Below you'll find the volume per atom and Grüneisen parameter of 16 crystals that contain antimony. Everything was calculated in UPET 0.3.1 at the PET-OMAD-S level.

```
crystal              volume per atom (Å³)  Grüneisen parameter at 300 K
NiSb (NiAs type)                   16.867                         2.341
Sc4Ni3PdSb4 (P-43m)                18.967                         1.564
CuPdSb2 (P-3m1)                    19.537                         1.991
Sc4NiPd3Sb4 (P-43m)                20.180                         1.648
Mg4AgAu3Sb4 (P-43m)                22.464                         2.073
Mg4Ag3AuSb4 (P-43m)                22.552                         1.993
Al2SbP (P3m1)                      24.454                         0.490
Y2SbP (P4/mmm)                     25.484                         1.402
Sc4Bi3Sb (Pm-3m)                   25.673                         1.778
Ga2InSbAs2 (I-4m2)                 26.447                         0.722
GaSb (R-3m)                        28.765                         0.598
Al3GaSb4 (P-4m2)                   28.986                         0.383
In3BSb4 (P-43m)                    29.572                         0.804
Al2InSb3 (Imm2)                    30.784                         0.456
In3Sb2P (Imm2)                     31.177                         0.528
AlIn4Sb5 (I-4m2)                   33.421                         0.141
```

Of all the crystals listed, NiSb comes out with the largest Grüneisen parameter, 2.341, while AlIn4Sb5 has the smallest, 0.141. Grüneisen parameter and volume per atom mostly pull in opposite directions in this table.

Mg4Ag3AuSb4 and Sc4Ni3PdSb4 don't follow the trend. The Grüneisen parameter of Mg4Ag3AuSb4 is 1.993, that of Sc4Ni3PdSb4 1.564, yet Mg4Ag3AuSb4 has the larger volume per atom: 22.552 Å³ against 18.967 Å³. Of the crystals listed, 4 contain aluminium. Their Grüneisen parameter averages 0.367, against 1.454 for the remaining ones.

Keep in mind that some of these crystals exist only on paper, and calculations of this kind can't say whether every one of them can be made.